We calculated the maximum atomic spin moment and band gap of 10 crystals of space group Fm-3m with HSE06, using VASP 6.6.1, and the results are collected in the table. The geometry of each crystal comes from an earlier relaxation with PBEsol. Unlike the other columns, the mean atomic mass needs no calculation beyond the chemical formula.

```
crystal,max. spin moment of an atom (μB),mean atomic mass (u),band gap (eV)
CuWPb2O6,0.70,75.78,0.00
Ba2CuWO6,0.67,61.80,0.00
Ba2CoWO6,2.73,61.34,0.00
TiMnPb2O6,2.84,61.32,1.93
Ba2NiWO6,1.74,61.32,3.91
Ba2MnWO6,4.53,60.94,2.02
La2TiCoS6,1.06,57.70,0.00
La2TiMnS6,4.01,57.30,0.00
Rb2MnF6,2.89,37.76,5.59
K2MnF6,2.89,27.46,5.54
```

No crystal in the table exceeds Ba2MnWO6 in maximum atomic spin moment, which reaches 4.53 μB there, and none falls below Ba2CuWO6, at 0.67 μB. There is an inverse tendency here: a higher mean atomic mass usually comes with a smaller maximum atomic spin moment. One exception is TiMnPb2O6 compared with La2TiCoS6. Although the mean atomic mass of TiMnPb2O6 is higher, at 61.32 u against 57.70 u, its maximum atomic spin moment of 2.84 μB is larger than the 1.06 μB of La2TiCoS6. With mean atomic masses of 61.80 u and 60.94 u, Ba2CuWO6 and Ba2MnWO6 are nearly level, whereas their maximum atomic spin moments of 0.67 μB and 4.53 μB are not.